## Results for point defects in crystals that contain tin: distance to the site's neighbours, density of states near the Fermi level and change in volume per atom

The table lists 15 point defects in crystals that contain tin together with their distance to the site's neighbours, density of states near the Fermi level and change in volume per atom. All values were calculated with PBEsol in GPAW.

| crystal | crystal structure | defect | mean distance to neighbours (Å) | DOS within 0.4 eV of the Fermi level (states/eV per atom) | change in volume (%) |
|---|---|---|---|---|---|
| Si3Ge2SnC2 | Pmm2 | 25% Bi, +3% biaxial strain in the (001) plane | 2.7074 | 0.22 | 4.2 |
| Ni3Cu3Sn2 | P-6m2 | 16.7% Ag | 2.6941 | 0.54 | 2.7 |
| Si4Ge5Sn | R3m | Sb-doped, cell of 30 atoms | 2.6578 | 0.15 | 2.1 |
| SnGeSiC | R3m | In-doped, cell of 28 atoms | 2.1846 | 0.13 | 1.8 |
| Ge4SnC | P3m1 | Sb-doped, cell of 24 atoms | 2.5956 | 0.20 | 0.9 |
| GeSn | R-3m | Sb-doped, cell of 28 atoms | 2.7634 | 0.20 | 0.4 |
| Si5Ge2Sn | P3m1 | Al-doped, cell of 32 atoms | 2.4171 | 0.10 | 0.4 |
| Ti2Sn | P6_3/mmc | 25% In | 2.9154 | 0.94 | 0.2 |
| CdSn2As2 | R-3m | 25% Mg | 2.8397 | 0.28 | −0.2 |
| SiGe2Sn | R3m | Sc-doped, cell of 32 atoms | 2.6320 | 0.15 | −0.6 |
| Ti2Ga2GeSn | P4mm | As-doped, cell of 24 atoms | 2.7666 | 0.51 | −1.4 |
| InAu2SnBi2 | R3m | 12.5% As | 2.7845 | 0.41 | −1.8 |
| SiGeSn | P3m1 | 12.5% Ga | 2.4399 | 0.12 | −2.0 |
| Ge2Sn | P3m1 | B-doped, cell of 24 atoms | 2.1988 | 0.13 | −4.0 |
| Si7Sn9 | Cmm2 | 14.3% B | 2.2994 | 0.15 | −5.0 |

Ti2Sn with 25% In has the largest distance to the site's neighbours in the table, 2.9154 Å. At the other end, In-doped SnGeSiC has the smallest distance to the site's neighbours, 2.1846 Å. The density of states near the Fermi level and the distance to the site's neighbours tend to move together. A crystal with a higher density of states near the Fermi level usually has a larger distance to the site's neighbours as well. The tendency does not hold everywhere. Take Ni3Cu3Sn2 with 16.7% Ag and CdSn2As2 with 25% Mg. The density of states near the Fermi level of Ni3Cu3Sn2 with 16.7% Ag is 0.54 states/eV per atom and that of CdSn2As2 with 25% Mg is 0.28 states/eV per atom, so Ni3Cu3Sn2 with 16.7% Ag has the higher density of states near the Fermi level. Even so, the distance to the site's neighbours of Ni3Cu3Sn2 with 16.7% Ag is smaller than that of CdSn2As2 with 25% Mg, 2.6941 Å compared with 2.8397 Å. The same kind of exception appears for In-doped SnGeSiC and Al-doped Si5Ge2Sn. Although In-doped SnGeSiC has the higher density of states near the Fermi level of the two (0.13 states/eV per atom against 0.10 states/eV per atom), its distance to the site's neighbours of 2.1846 Å is smaller than that of Al-doped Si5Ge2Sn, which is 2.4171 Å. It helps to look at a subset. Among the crystals, 7 contain silicon. Their mean distance to the site's neighbours is 2.4769 Å, against 2.6948 Å for the remaining ones.